Using VASP 6.6.1 with PBE+U, formation energy, net spin moment per atom and volume per atom were computed for 8 crystals that contain manganese, and these values make up the table below.

| crystal | structure | formation energy (eV/atom) | net moment per atom (μB) | volume per atom (Å³) |
|---|---|---|---|---|
| NaHf2MnF11 | C2/m | −3.84 | 0.33 | 15.0 |
| BaY2MnO5 | I4/mcm | −3.25 | 0.00 | 14.3 |
| CsKMnF5 | C2/m | −2.96 | 0.50 | 18.3 |
| Li2MnF6 | P-3m1 | −2.86 | 0.33 | 10.8 |
| Ca3MnPtO6 | R-3c | −2.50 | 0.00 | 12.7 |
| VMnCoO4 | C2/m | −1.96 | 0.29 | 12.2 |
| Mn8Zn3NiO16 | P-4m2 | −1.89 | 0.07 | 11.2 |
| CsMn4O8 | I4/m | −1.89 | 1.00 | 12.0 |

Formation energy and volume per atom tend to move in opposite directions here, a higher formation energy mostly coming with a smaller volume per atom. Against the tendency, VMnCoO4 combines a higher formation energy than Li2MnF6 (−1.96 eV/atom against −2.86 eV/atom) with a volume per atom that is larger (12.2 Å³ against 10.8 Å³). The volume per atom ranges from 10.8 Å³ for Li2MnF6 up to 18.3 Å³ for CsKMnF5. Among the crystals, 5 contain oxygen. Their mean volume per atom is 12.5 Å³, while that of the others is 14.7 Å³.